# Band gap, effective hole mass and effective electron mass of crystals of two elements

We calculated the band gap, effective hole mass and effective electron mass of 14 crystals of two elements with mBJ, running the calculations in VASP. The table gathers the results. The structures used here were relaxed beforehand with r2SCAN, another method.

```
crystal         band gap (eV)  hole mass (mₑ)  electron mass (mₑ)
HgS (P6_3mc)              0.7           0.229                0.09
HgS (wurtzite)            0.7           0.259                0.09
CdS (P6_3mc)              2.6           0.586                0.25
CdS (wurtzite)            2.7           0.586                0.25
SnS (Cmcm)                0.7           0.165                0.27
ZnS (wurtzite)            3.8           0.605                0.27
MgS (P6_3mc)              5.1           1.020                0.34
PbS (P6_3/mmc)            2.1           0.365                0.35
Al2O3 (Ia-3)              7.4           4.118                0.42
Cs3As (Fm-3m)             1.4           1.024                0.44
Cs3Sb (Fm-3m)             1.6           0.976                0.48
SeO3 (R-3c)               2.0           0.991                0.68
Ga4Cl7 (R-3m)             3.6           3.479                1.05
TiO2 (Pbca)               3.2           1.855                1.89
```

The largest effective hole mass belongs to Al2O3 (4.118 mₑ), the smallest to SnS (0.165 mₑ). A crystal with a larger effective hole mass will, more often than not, also have a larger effective electron mass.

The trend breaks for Al2O3 and SeO3: Al2O3 has a larger effective hole mass (4.118 mₑ, against 0.991 mₑ for SeO3), but the effective electron mass of Al2O3 is smaller, at 0.42 mₑ against 0.68 mₑ. We can also point to ZnS and PbS as an exception. The values of effective hole mass are 0.605 mₑ and 0.365 mₑ, so ZnS has the larger effective hole mass. Its effective electron mass, though, is smaller than that of PbS, with 0.27 mₑ against 0.35 mₑ. The 8 crystals that contain sulfur have a mean effective hole mass of 0.477 mₑ. For the others the mean is 2.074 mₑ. In ZnS 0.605 mₑ, CdS (wurtzite) 0.586 mₑ, HgS (wurtzite) 0.259 mₑ, a single element is replaced by the next one down its group each time, and the effective hole mass goes down with each replacement.